Density of states near the Fermi level and mean nearest-neighbour distance in films with (100) faces, computed values

The table lists 15 films with (100) faces. For each one it gives the density of states near the Fermi level and mean nearest-neighbour distance. All values were calculated with PBEsol in Quantum ESPRESSO.

| crystal | crystal structure | film | DOS within 0.2 eV of the Fermi level (states/eV per atom) | mean nearest-neighbour distance (Å) |
|---|---|---|---|---|
| ZrAl3(100) | I4/mmm | 10.0 Å | 0.431 | 2.813 |
| TiW(100) | Cmmm | 9.4 Å | 1.396 | 2.646 |
| CaPd2Ge2(100) | I4/mmm | 8.5 Å | 0.539 | 2.570 |
| TiAl2Cu(100) | Pmn2_1 | 6.2 Å | 0.673 | 2.560 |
| ReMo2(100) | Fmmm | 4.7 Å | 1.363 | 2.544 |
| PtGe(100) | Pnma | 11.5 Å | 0.326 | 2.479 |
| MnFeNi2(100) | I-4m2 | 3.5 Å | 1.191 | 2.346 |
| Co2NiSi6(100) | Immm | 3.8 Å | 0.532 | 2.277 |
| TiCoNiSi2(100) | I-4m2 | 7.1 Å | 0.852 | 2.265 |
| VS2(100) | rutile | 11.3 Å | 0.788 | 2.237 |
| BaSrRuO4(100) | I4mm | 9.7 Å | 0.686 | 2.150 |
| Ta5MoC6(100) | C2/m | 9.4 Å | 0.314 | 2.144 |
| Ta3WN4(100) | Imm2 | 5.8 Å | 0.530 | 2.088 |
| NbVN2(100) | Imm2 | 4.3 Å | 0.836 | 2.007 |
| CrO2(100) | P4_2/mnm | 11.0 Å | 0.349 | 1.839 |

Density of states near the Fermi level and mean nearest-neighbour distance seem unrelated in this set of crystals. Neither follows the other in a clear way. The mean nearest-neighbour distance is largest for ZrAl3(100) (2.813 Å) and smallest for CrO2(100) (1.839 Å).